# Table of maximum atomic spin moment and density of states near the Fermi level for point defects in crystals that contain nitrogen

Below are the maximum atomic spin moment and density of states near the Fermi level of 9 point defects in crystals that contain nitrogen. The calculations used PBE as implemented in the unnamed plane-wave code.

```
crystal    crystal structure                               defect  max. spin moment of an atom (μB)  DOS within 0.4 eV of the Fermi level (states/eV per atom)
Ta4Co2N                Fd-3m     B interstitial, cell of 29 atoms                               0.7                                                       0.89
Hf2TiVN4                P2/m           Sn-doped, cell of 32 atoms                               1.4                                                       0.39
CrMo3N4                P-3m1     O interstitial, cell of 33 atoms                               1.6                                                       0.45
HfTaCr4N6               P3m1  Hf-on-Ta antisite, cell of 48 atoms                               1.7                                                       0.53
Mn2HN                   R-3m          H vacancy, cell of 27 atoms                               1.7                                                       0.57
ZrHfCrN3                P3m1     N interstitial, cell of 37 atoms                               2.1                                                       0.28
HfTiCrN3                Imm2         Hf vacancy, cell of 29 atoms                               2.2                                                       0.28
Mn3SnN                  R-3m            O-doped, cell of 30 atoms                               2.5                                                       0.67
WN                   WC type           Mn-doped, cell of 36 atoms                               3.2                                                       0.48
```

The density of states near the Fermi level does not follow the maximum atomic spin moment in any clear way here. The maximum atomic spin moment ranges from 0.7 μB for the B interstitial in Ta4Co2N to 3.2 μB for Mn-doped WN.